UPET calculations with PET-OMat-S provided the shear modulus, bulk modulus and volume per atom of the 12 crystals of space group I2_12_12_1 in the table.

| crystal | shear modulus (GPa) | bulk modulus (GPa) | volume per atom (Å³) |
|---|---|---|---|
| Al3AgAsPTe2 | 14 | 54.5 | 26.445 |
| ZnGeSbP | 30 | 54.8 | 24.819 |
| AlCuTeS | 28 | 60.4 | 23.020 |
| ZnSnTeC | 34 | 63.6 | 22.407 |
| Sr2Au3PdGe4 | 22 | 67.1 | 21.713 |
| SiGe | 52 | 71.8 | 21.946 |
| GaBSbP | 53 | 84.9 | 19.311 |
| AlGaAsN | 62 | 101.5 | 16.301 |
| AlGaPN | 68 | 115.4 | 15.313 |
| Si2GeC | 92 | 121.8 | 15.549 |
| ZnAlPdPt5 | 61 | 193.3 | 15.049 |
| CoNi5CuPt | 82 | 195.3 | 11.577 |

The volume per atom is largest for Al3AgAsPTe2, at 26.445 Å³, and smallest for CoNi5CuPt, at 11.577 Å³. In general, the volume per atom is smaller where the bulk modulus is higher. SiGe and Sr2Au3PdGe4 are one exception. SiGe has the higher bulk modulus of the two, 71.8 GPa compared with 67.1 GPa, while its volume per atom, 21.946 Å³, is larger than that of Sr2Au3PdGe4, 21.713 Å³. Averaged over the 3 crystals that contain tellurium, the volume per atom is 23.957 Å³. Over the other crystals it is 17.953 Å³.

Such results leave open whether every crystal listed can be synthesized. Several are hypothetical structures.